Electron affinity, ionisation energy and mean nearest-neighbour distance for a set of films with (10-10) faces

This table lists the electron affinity, ionisation energy and mean nearest-neighbour distance of 8 films with (10-10) faces. All values were calculated with PBEsol in VASP 6.6.1.

```
crystal,crystal structure,film,electron affinity (eV),ionisation energy (eV),mean nearest-neighbour distance (Å)
Al4SbAs3(10-10),–,"14 Å, Sb at the surface",3.865,4.458,2.471
Al4As3N(10-10),–,"14 Å, N at the surface",3.923,4.823,2.254
Mg6Te5Se(10-10),P-3m1,10.7 Å,4.721,4.828,2.720
ScAl3In2N6(10-10),P31m,14.8 Å,3.758,5.420,1.926
Cd3Te2Se(10-10),–,"12 Å, Se at the surface",4.377,5.512,2.691
BN(10-10),–,"9 Å, B at the surface",2.709,6.399,1.497
BeO(10-10),wurtzite,7.0 Å,1.415,7.082,1.567
LuF3(10-10),P-3m1,13.2 Å,1.979,9.042,2.137
```

Of the crystals listed, LuF3(10-10) has the highest ionisation energy (9.042 eV) and Al4SbAs3(10-10) the lowest (4.458 eV). As a rule, the electron affinity is smaller where the ionisation energy is higher. This is a tendency, not a strict law. Mg6Te5Se(10-10) and Al4SbAs3(10-10) are an example where the tendency fails: the ionisation energy of Mg6Te5Se(10-10) is higher (4.828 eV against 4.458 eV), and still its electron affinity, 4.721 eV, is larger than the 3.865 eV found for Al4SbAs3(10-10).